**Elastic constant C33 and volume per atom in a set of crystals of space group R-3m**

All of the numbers in the following table come from calculations with MACE-MPA-0, run in MACE. They give the elastic constant C33 and volume per atom of 6 crystals of space group R-3m.

| crystal | C33 (GPa) | volume per atom (Å³) |
|---|---|---|
| Sc3Zn2GaO8 | 267.2 | 11.924 |
| Ni3PtSi8 | 220.8 | 14.228 |
| Ba2HgB2O6 | 75.0 | 14.723 |
| In2CO | 272.9 | 14.130 |
| Na5AuSb2 | 52.7 | 27.631 |
| Zr4HfCN4 | 431.9 | 12.278 |

The elastic constant C33 and the volume per atom generally move in opposite directions here: where the elastic constant C33 is higher, the volume per atom is usually smaller. An exception can be found in In2CO and Sc3Zn2GaO8. With 272.9 GPa, In2CO has a higher elastic constant C33 than Sc3Zn2GaO8 with 267.2 GPa, yet its volume per atom (14.130 Å³) is larger than the volume per atom of Sc3Zn2GaO8 (11.924 Å³). Of all the crystals listed, Zr4HfCN4 has the highest elastic constant C33 (431.9 GPa) and Na5AuSb2 the lowest (52.7 GPa).